On the volume per atom, density and Young's modulus of crystals of space group Amm2

For 8 crystals of space group Amm2, the volume per atom, density and Young's modulus were calculated in UPET 0.3.1 with PET-OMat-S, and the table collects the results.

```
crystal,volume per atom (Å³),density (g/cm³),Young's modulus (GPa)
TiTaCo12W2,11.6,11.62,320.39
Zr3Hf2TiC2N4,11.9,8.80,380.53
TiCo2WO8,13.0,5.07,85.96
NiPd3Pt2Si3,14.0,11.22,88.33
Mo2SiGe3,14.9,8.13,312.73
AlGa7Au4,19.6,9.18,50.74
La2Zn6Ge2Sn,20.6,6.84,90.03
K4Li2AsP,30.1,1.91,24.71
```

Of all entries, the Young's modulus was highest for Zr3Hf2TiC2N4 (380.53 GPa) and lowest for K4Li2AsP (24.71 GPa). On the whole, the Young's modulus fell as the volume per atom rose, though not in every case. One exception was Mo2SiGe3: its volume per atom was larger than that of TiCo2WO8 (14.9 Å³ against 13.0 Å³), yet its Young's modulus was higher (312.73 GPa against 85.96 GPa). Across the table, the 3 crystals that contain titanium had a mean Young's modulus of 262.29 GPa, and the others one of 113.31 GPa.